### Computed band gaps of crystals that contain sulfur

We ran LDA calculations in GPAW with local orbitals on 12 crystals that contain sulfur, and the table shows the resulting band gaps. These calculations start from structures that had already been relaxed with PBEsol. While the other values are calculated, the mean atomic mass is read off from the composition given by the formula.

| crystal | mean atomic mass (u) | band gap (eV) |
|---|---|---|
| MgZnS2 (P3m1) | 38 | 2.26 |
| CdPbSeS (R3m) | 108 | 0.46 |
| ZnPbSeS (R3m) | 96 | 0.00 |
| ZnCd3SeS3 (Cm) | 72 | 0.84 |
| Al2In2SeS3 (Pm) | 57 | 1.34 |
| ZnHg2SeS2 (I-4m2) | 102 | 0.00 |
| ZnCd2S3 (P3m1) | 64 | 1.03 |
| NbS2 (rutile) | 52 | 0.00 |
| Mg2Zn3CdS6 (P31m) | 46 | 1.98 |
| BeHgS2 (P3m1) | 68 | 0.64 |
| MgCd2S3 (P3m1) | 58 | 1.36 |
| BeCdSeS (R3m) | 58 | 1.74 |

Averaged over the 3 crystals that contain magnesium, the band gap is 1.87 eV, compared with 0.67 eV for the rest. The mean atomic mass and the band gap broadly move in opposite directions here, with a higher mean atomic mass typically paired with a smaller band gap. ZnCd3SeS3 and NbS2 break the pattern: ZnCd3SeS3 has the higher mean atomic mass of the two (72 u versus 52 u), and still its band gap (0.84 eV) is larger than that of NbS2 (0.00 eV). The same happens with CdPbSeS and ZnPbSeS: although the mean atomic mass of CdPbSeS is higher (108 u compared with 96 u), the band gap of CdPbSeS is larger, at 0.46 eV against 0.00 eV for ZnPbSeS.